### Results: mean nearest-neighbour distance and density of crystals that contain boron

For 10 crystals that contain boron, the mean nearest-neighbour distance and density were computed with PET-OMat-S using UPET 0.3.1, and the results are collected in the following table. The mean atomic mass in the table is not a calculated result but follows from the chemical formula.

```
crystal    structure  mean nearest-neighbour distance (Å)  density (g/cm³)  mean atomic mass (u)
Ca4LiB3N6      Im-3m                                 1.75            2.594                    20
CaTiB4C4        P4/m                                 1.73            3.164                    18
AlBN2         P4/mmm                                 1.92            3.820                    16
BaZrB2O6         R-3                                 1.60            4.229                    35
SmB3O6          C2/c                                 1.48            4.544                    28
InB3N4            Pm                                 1.57            4.759                    25
In2B3P2N3         Cm                                 1.76            5.109                    37
MoB4            Immm                                 1.87            5.401                    28
NbB2            R-3m                                 1.97            6.352                    38
In5BN6          P31m                                 1.93            6.684                    56
```

A broad positive relation between mean atomic mass and density is observed: a higher mean atomic mass mostly goes with a higher density. Compare Ca4LiB3N6 and AlBN2: the mean atomic mass is higher for Ca4LiB3N6 (20 u against 16 u), whereas the density of Ca4LiB3N6 is lower (2.594 g/cm³ against 3.820 g/cm³). This does not follow the tendency. The lower density of Ca4LiB3N6 compared with AlBN2 is explained by its volume per atom of 12.973 Å³, against 7.151 Å³, which outweighs its heavier atoms. Averaged over the 3 crystals that contain indium, the density is 5.517 g/cm³. For the remaining crystals the mean is 4.301 g/cm³. The lowest density was calculated for Ca4LiB3N6, 2.594 g/cm³, whereas In5BN6 reaches the highest density in the set, 6.684 g/cm³.